# The lattice parameter c, transverse speed of sound and bulk modulus of crystals of space group Pmm2 that contain oxygen, calculated

This table holds lattice parameter c, transverse speed of sound and bulk modulus of 7 crystals of space group Pmm2 that contain oxygen, all worked out by calculation in SevenNet 0.13.0 with SevenNet-0+D3(BJ).

```
crystal    c (Å)  transverse speed of sound (km/s)  bulk modulus (GPa)
NaYSO       5.45                             1.790               43.98
YAgSO       4.02                             2.150               79.39
NaLiMn2O4   4.66                             3.044               98.55
NbAlPb2O6   4.06                             2.838              136.28
KLaHf2O6    4.10                             3.289              152.07
KLiTa2O6    4.01                             3.531              164.49
NaLiTa2O6   4.00                             3.391              167.15
```

As a rule, though with exceptions, a crystal with a higher transverse speed of sound here also has a higher bulk modulus. NaLiMn2O4 goes against this. Its transverse speed of sound is higher than that of NbAlPb2O6 (3.044 km/s against 2.838 km/s), yet its bulk modulus is lower (98.55 GPa against 136.28 GPa). The 3 crystals that contain lithium have a mean transverse speed of sound of 3.322 km/s. The others average 2.517 km/s.